### Table of mean nearest-neighbour distance, Poisson's ratio and bulk modulus for crystals of space group C2/m

For 11 crystals of space group C2/m, the table gives the mean nearest-neighbour distance, Poisson's ratio and bulk modulus as calculated with r2SCAN in VASP.

<table>
<tr><th>crystal</th><th>mean nearest-neighbour distance (Å)</th><th>Poisson's ratio</th><th>bulk modulus (GPa)</th></tr>
<tr><td>Ca6Si2SO</td><td>2.547</td><td>0.29</td><td>51.1</td></tr>
<tr><td>NbCuO3</td><td>1.842</td><td>0.29</td><td>55.5</td></tr>
<tr><td>MgS2</td><td>2.250</td><td>0.35</td><td>64.2</td></tr>
<tr><td>Si3Ge</td><td>2.362</td><td>0.21</td><td>92.1</td></tr>
<tr><td>MgTa2O6</td><td>1.885</td><td>0.32</td><td>124.2</td></tr>
<tr><td>AlNi</td><td>2.439</td><td>0.29</td><td>168.6</td></tr>
<tr><td>GeO2</td><td>1.889</td><td>0.28</td><td>196.0</td></tr>
<tr><td>Sc4AlInN6</td><td>2.172</td><td>0.22</td><td>218.7</td></tr>
<tr><td>Sc3AlN4</td><td>2.166</td><td>0.21</td><td>220.3</td></tr>
<tr><td>CoSi</td><td>2.305</td><td>0.29</td><td>237.3</td></tr>
<tr><td>TaPt5</td><td>2.744</td><td>0.34</td><td>274.0</td></tr>
</table>

Averaged over the 3 crystals that contain aluminium, the Poisson's ratio is 0.24, against 0.30 for the rest. No clear relation between Poisson's ratio and mean nearest-neighbour distance emerges from the table.